## Films that contain tellurium, band gap, electron affinity and ionisation energy

Computed with PBE (VASP): band gap, electron affinity and ionisation energy for 13 films that contain tellurium.

| crystal | crystal structure | film | band gap (eV) | electron affinity (eV) | ionisation energy (eV) |
|---|---|---|---|---|---|
| Mg2TeS(010) | Cm | 10.8 Å | 2.30 | 3.3 | 5.60 |
| Cd5Te4S(11-20) | R3m | 4.6 Å | 1.96 | 3.6 | 5.52 |
| AgInTe2(11-20) | R3m | 4.7 Å | 1.48 | 3.9 | 5.38 |
| Hg5Te2Se2S(11-20) | R3m | 4.5 Å | 1.19 | 4.1 | 5.32 |
| ZnCd4Te5(100) | Imm2 | 9.2 Å | 1.43 | 3.9 | 5.31 |
| Hg5Te3Se2(11-20) | R3m | 4.6 Å | 1.19 | 4.0 | 5.20 |
| Li5Ga5Te8S2(11-20) | – | 11 Å, S at the surface | 0.77 | 4.4 | 5.20 |
| Sb4Te5Se(010) | C2/m | 8.5 Å | 0.84 | 4.1 | 4.91 |
| Pb3TeSe2(010) | C2/m | 13.4 Å | 0.73 | 4.0 | 4.72 |
| SnTe(110) | rock salt | 4.5 Å | 0.82 | 3.8 | 4.59 |
| SnPbTe2(110) | P4/mmm | 9.7 Å | 0.35 | 3.8 | 4.18 |
| KNaTe(001) | Pnma | 18.7 Å | 1.81 | 1.8 | 3.56 |
| ScCoTe(110) | half-Heusler | 10.7 Å | 0.15 | 3.4 | 3.53 |

- The largest band gap belongs to Mg2TeS(010) (2.30 eV) and the smallest to ScCoTe(110) (0.15 eV).
- The ionisation energy and the band gap tend to move together: higher ionisation energy, larger band gap.
- An exception: Li5Ga5Te8S2(11-20) has a higher ionisation energy than KNaTe(001) (5.20 eV, 3.56 eV), and still its band gap is smaller (0.77 eV, 1.81 eV).